**Crystals of the WC type, calculated formation energy, lattice parameter c and density**

For 9 crystals of the WC type, the formation energy, lattice parameter c and density were calculated with SevenNet-0. The calculations were run in SevenNet, and the results are collected in the table. No calculation is needed for the mean atomic mass, which is given by the formula.

| crystal | formation energy (eV/atom) | mean atomic mass (u) | c (Å) | density (g/cm³) |
|---|---|---|---|---|
| FePt | −0.1002 | 125 | 4.2497 | 14.74 |
| InNi | 0.0391 | 87 | 3.8991 | 8.82 |
| AlSn | 0.1699 | 73 | 3.3449 | 4.79 |
| TaC | −0.2520 | 96 | 2.8695 | 13.76 |
| AgPt | −0.0333 | 151 | 4.8097 | 15.20 |
| CoCu | 0.1361 | 61 | 4.2282 | 8.89 |
| AgPd | −0.0420 | 107 | 4.6639 | 10.71 |
| NbAg | 0.2708 | 100 | 5.0633 | 9.27 |
| NbNi | 0.0745 | 76 | 4.5025 | 8.56 |

A tendency can be seen for the mean atomic mass to be higher in crystals whose density is higher. CoCu and NbNi go against this. Although the density of CoCu (8.89 g/cm³) is higher than that of NbNi (8.56 g/cm³), a lower mean atomic mass is obtained for CoCu: 61 u against 76 u. For NbNi and CoCu, the ordering in density is set by the volume per atom. The atoms of NbNi take up more room (14.7 Å³ against 11.4 Å³), and this outweighs their higher mass, since density is the ratio of the two.